The values below are elastic constant C13 and bulk modulus of 7 crystals of space group P-6m2 that contain carbon, computed with MACE-MPA-0 as implemented in MACE 0.3.16. Unlike the other columns, the mean atomic mass comes directly from the formula, not from the calculations.

| crystal | mean atomic mass (u) | C13 (GPa) | bulk modulus (GPa) |
|---|---|---|---|
| Zr4ZnPbC2 | 82.7 | 58.41 | 109 |
| Zr6AlSiC4 | 54.2 | 100.63 | 174 |
| TiTa8AlC6 | 99.7 | 171.65 | 266 |
| Nb2W3C2N3 | 80.3 | 198.41 | 325 |
| TaNb4C2N3 | 61.9 | 214.14 | 342 |
| TaMoC2 | 75.2 | 260.63 | 361 |
| HfW4C5 | 97.4 | 248.38 | 406 |

- Most crystals with a higher elastic constant C13 also show a higher bulk modulus, although the pattern is not strict.
- Compare TaMoC2 and HfW4C5: the elastic constant C13 is 260.63 GPa for TaMoC2 and 248.38 GPa for HfW4C5, yet the bulk modulus of TaMoC2, 361 GPa, is lower than that of HfW4C5, 406 GPa.
- The bulk modulus ranges from 109 GPa for Zr4ZnPbC2 to 406 GPa for HfW4C5.